We calculated the ionisation energy and band gap of 12 films with (110) faces with LDA as implemented in CP2K, and the table that follows reports the values obtained. The structures used here were not relaxed in the present calculations but had previously been relaxed with PBEsol.

| crystal | crystal structure | film | ionisation energy (eV) | band gap (eV) |
|---|---|---|---|---|
| GaB3P4C8(110) | – | 11 Å, Ga at the surface | 5.037 | 0.215 |
| ZrGeTe4(110) | Cmc2_1 | 7.7 Å | 4.981 | 0.545 |
| SnPb4Se5(110) | I4/mmm | 12.1 Å | 4.530 | 0.597 |
| InAlN2(110) | I-42d | 5.0 Å | 5.327 | 0.669 |
| MgZn2O3(110) | – | 9 Å, Mg at the surface | 4.475 | 0.680 |
| Si4AsN3O2(110) | – | 9 Å, As at the surface | 5.528 | 0.829 |
| AlAs(110) | – | 14 Å, As at the surface | 5.402 | 0.832 |
| Si(110) | Ia-3 | 7.0 Å, H-capped | 4.687 | 1.072 |
| ScAlGaN3(110) | I4mm | 8.6 Å | 4.474 | 1.536 |
| La2YCu3O6(110) | C2/m | 7.2 Å | 4.371 | 2.331 |
| ZnS(110) | zinc blende | 7.6 Å | 6.082 | 2.404 |
| Al2O3(110) | C2/m | 8.5 Å | 6.731 | 3.295 |

Of all the crystals listed, Al2O3(110) shows the highest ionisation energy (6.731 eV) and La2YCu3O6(110) the lowest (4.371 eV). Sorting the crystals by ionisation energy does not bring their band gap into any recognizable order.